### Calculated band gap, density and volume per atom for crystals that contain sulfur

The table lists 16 crystals that contain sulfur with their band gap, density and volume per atom, calculated with r2SCAN in VASP 6.6.1. The formula alone fixes the mean atomic mass, so this column is not a calculated result.

```
crystal	structure	band gap (eV)	density (g/cm³)	mean atomic mass (u)	volume per atom (Å³)
MgSnS2	P4/mmm	0.0	4.02	51.78	21.4
HgPbTeS	R3m	0.0	7.23	141.86	32.6
Sr2CuSO2	Immm	0.0	4.66	50.47	18.0
CrGe2Se2S	Immm	0.0	5.30	64.54	20.2
PdSnS	Pca2_1	0.3	7.25	85.73	19.6
Au3AsS3	R3m	0.7	8.21	108.86	22.0
Ag5PS4	Cmc2_1	1.2	5.70	69.86	20.4
Be2Cd3Se4S	I-4m2	1.5	5.07	70.32	23.0
AlCuTeS	P-4	1.6	4.60	62.55	22.6
Cd3PbS4	R3m	1.7	5.05	84.08	27.6
Zn3HgS4	P-43m	1.7	5.18	65.62	21.0
ZnS	P6_3/mmc	1.9	4.08	48.72	19.8
MgScS2I	I-4m2	2.4	3.22	52.06	26.9
AlPS4	I-4	2.8	2.27	31.03	22.7
CaS	P6_3/mmc	3.2	2.12	36.07	28.2
Zn2BeS3	R3m	3.4	3.66	39.33	17.8
```

Among these crystals, Zn2BeS3 has the smallest volume per atom, 17.8 Å³, while that of HgPbTeS is largest, 32.6 Å³. Sorting the crystals by volume per atom gives no clear pattern in their mean atomic mass. Of the crystals listed, 3 contain zinc. Their mean volume per atom is 19.5 Å³, compared with 23.5 Å³ for the others.